Listed below are 13 crystals of space group I4/mmm with their minimum optical phonon frequency and mean nearest-neighbour distance. All values were computed with EAM using LAMMPS 22 Jul 2025.

```
crystal     min. optical phonon at Γ (cm⁻¹)  mean nearest-neighbour distance (Å)
Co3Pd2                                99.95                               2.5390
AlCu8                                135.90                               2.5508
Ni3Pd                                161.18                               2.5707
Al4CoNi2Pt                           −88.52                               2.5990
TaCo2W2                              103.00                               2.6354
Fe3Pd4Pt                             103.42                               2.6615
CuPd2                                118.05                               2.6627
Cu2AgAu                              100.81                               2.7027
CuPd3                                137.43                               2.7107
Cu2Pb                                 73.85                               2.7138
Cu3Au5                                30.74                               2.7449
TiMo2                                177.91                               2.7493
Ag3Au5                                49.50                               2.8547
```

The minimum optical phonon frequency ranges from −88.52 cm⁻¹ for Al4CoNi2Pt to 177.91 cm⁻¹ for TiMo2. Within this set, the minimum optical phonon frequency does not follow the mean nearest-neighbour distance in any recognizable way. Cu3Au5 and TiMo2 have nearly the same mean nearest-neighbour distance, 2.7449 Å and 2.7493 Å, but clearly different minimum optical phonon frequencies, 30.74 cm⁻¹ and 177.91 cm⁻¹. For the 3 entries that contain cobalt, the mean minimum optical phonon frequency comes to 38.14 cm⁻¹. For the rest it is 108.88 cm⁻¹. The phonon frequencies in this table follow the usual convention, with imaginary frequencies shown as negative numbers. Where these occur, the structure is unstable in its present form.